### Crystals of two elements compared by densities of states near the Fermi level

Computed with BLYP (VASP 6.6.1): densities of states near the Fermi level for 7 crystals of two elements. Mean atomic masses are from the formulas, not from the runs.

| crystal | mean atomic mass (u) | DOS within 0.2 eV of the Fermi level (states/eV per atom) |
|---|---|---|
| TaB (Cmcm) | 96 | 0.225 |
| V3Ir (Pm-3n) | 86 | 0.709 |
| YSe (rock salt) | 84 | 0.569 |
| VRh (CsCl type) | 77 | 1.621 |
| WB2 (P6/mmm) | 68 | 0.548 |
| MoB2 (P6/mmm) | 39 | 0.549 |
| Mg2B3 (C2/m) | 16 | 0.395 |

The density of states near the Fermi level says little about the mean atomic mass here. The 4 crystals that contain boron have a mean density of states near the Fermi level of 0.429 states/eV per atom, the others 0.966 states/eV per atom. VRh has the highest density of states near the Fermi level (1.621 states/eV per atom), TaB the lowest (0.225 states/eV per atom).